Crystals that contain lead: formation energy and volume per atom

The table lists formation energy and volume per atom for 9 crystals that contain lead, calculated with PBE in CP2K.

```
crystal          structure  formation energy (eV/atom)  volume per atom (Å³)
Zn3WPb3Sb2O14         P321                       -1.31                16.184
Ge5Pb3                  Cm                        0.23                30.947
SnPbO2                 R3m                       -0.94                19.507
Sr2ZrPbO6             Amm2                       -2.42                15.496
BaHgPbSe3              P-6                       -0.57                43.171
Zn2Pb          cubic Laves                        0.11                21.322
ZrPtPb3O7             I4mm                       -1.43                15.213
Pb3C                 P-4m2                        0.87                29.192
PtPb3P2                 P1                        0.00                26.431
```

The highest formation energy is found for Pb3C and the lowest formation energy for Sr2ZrPbO6, at 0.87 eV/atom and -2.42 eV/atom. A larger volume per atom generally goes with a higher formation energy in this set. The trend does not hold for BaHgPbSe3 and Zn2Pb. With 43.171 Å³ against 21.322 Å³, the volume per atom of BaHgPbSe3 is larger, while its formation energy, -0.57 eV/atom against 0.11 eV/atom, is lower.